The table below lists the gap between filled and empty levels, distance to the site's neighbours and maximum atomic spin moment of 11 cadmium-doped crystals, all calculated with r2SCAN in VASP.

```
crystal,crystal structure,defect,gap between filled and empty levels (eV),mean distance to neighbours (Å),max. spin moment of an atom (μB)
LiIO3,P6_3,"Cd-doped, cell of 30 atoms",0.000,2.2980,0.06
AlS,–,"Cd-doped, sheet, cell of 36 atoms",0.908,2.5778,0.11
AlIn3O6,R3,"Cd-doped, cell of 40 atoms",0.000,2.2955,0.11
ScAl3O6,R3,"Cd-doped, cell of 40 atoms",0.000,2.2264,0.12
AlN,wurtzite,"Cd-doped, cell of 36 atoms",0.000,2.1715,0.16
Li2S,antifluorite,"Cd-doped, cell of 48 atoms",0.522,2.7208,0.23
Al2O3,R3m,"Cd-doped, cell of 35 atoms",0.000,2.0833,0.26
NaHF2,R-3m,"Cd-doped, cell of 32 atoms",0.377,2.5142,0.38
Na2SO4,Fddd,"Cd-doped, cell of 28 atoms",0.495,2.6087,0.39
Al2InN3,P3m1,"Cd-doped, cell of 36 atoms",0.040,2.2410,0.40
NaCrSe2,R-3m,"Cd-doped, cell of 28 atoms",0.249,2.9039,3.28
```

As a rule of thumb for this table, the gap between filled and empty levels is larger in crystals whose distance to the site's neighbours is larger. Not every pair fits. Cd-doped NaCrSe2 has a distance to the site's neighbours of 2.9039 Å and Cd-doped AlS one of 2.5778 Å, so the distance to the site's neighbours of Cd-doped NaCrSe2 is larger, but the gap between filled and empty levels of Cd-doped NaCrSe2 is smaller: 0.249 eV, compared with 0.908 eV for Cd-doped AlS.

The 3 crystals that contain sulfur have a mean gap between filled and empty levels of 0.642 eV, the others one of 0.083 eV. Cd-doped AlS (2.5778 Å) and Cd-doped Na2SO4 (2.6087 Å) match closely in distance to the site's neighbours. In gap between filled and empty levels they are clearly apart, with 0.908 eV and 0.495 eV.